Calculated distance to the site's neighbours and change in volume per atom of copper-doped crystals that contain sulfur

Each of the 11 copper-doped crystals that contain sulfur below appears with its distance to the site's neighbours and change in volume per atom. The values come from calculations with PBE in the unnamed code.

<table>
<tr><th>crystal</th><th>crystal structure</th><th>defect</th><th>mean distance to neighbours (Å)</th><th>change in volume (%)</th></tr>
<tr><td>HgS</td><td>wurtzite</td><td>Cu-doped, cell of 36 atoms</td><td>2.32</td><td>-2.444</td></tr>
<tr><td>Rb2MnS2</td><td>Ibam</td><td>Cu-doped, cell of 30 atoms</td><td>2.41</td><td>-1.507</td></tr>
<tr><td>CdHgS2</td><td>Cm</td><td>Cu-doped, cell of 36 atoms</td><td>2.34</td><td>-2.169</td></tr>
<tr><td>MgNi4S8</td><td>R-3m</td><td>Cu-doped, cell of 26 atoms</td><td>2.40</td><td>1.471</td></tr>
<tr><td>MgZn3Hg2S6</td><td>Cm</td><td>Cu-doped, cell of 24 atoms</td><td>2.31</td><td>-1.005</td></tr>
<tr><td>ZnCdSeS</td><td>P3m1</td><td>Cu-doped, cell of 36 atoms</td><td>2.41</td><td>-1.064</td></tr>
<tr><td>La4MgS6O</td><td>P6_3mc</td><td>Cu-doped, cell of 48 atoms</td><td>2.73</td><td>-0.296</td></tr>
<tr><td>ZnCd5SeS5</td><td>P3m1</td><td>Cu-doped, cell of 48 atoms</td><td>2.35</td><td>-1.635</td></tr>
<tr><td>MgCdS2</td><td>P3m1</td><td>Cu-doped, cell of 36 atoms</td><td>2.34</td><td>-1.914</td></tr>
<tr><td>CdSO4</td><td>Pmn2_1</td><td>Cu-doped, cell of 24 atoms</td><td>2.28</td><td>0.427</td></tr>
<tr><td>MgZn5S6</td><td>Cm</td><td>Cu-doped, cell of 36 atoms</td><td>2.32</td><td>-0.569</td></tr>
</table>

Across the table, the change in volume per atom and the distance to the site's neighbours appear unrelated. Cu-doped CdSO4 has the smallest distance to the site's neighbours of the set and Cu-doped La4MgS6O the largest, with 2.28 Å and 2.73 Å.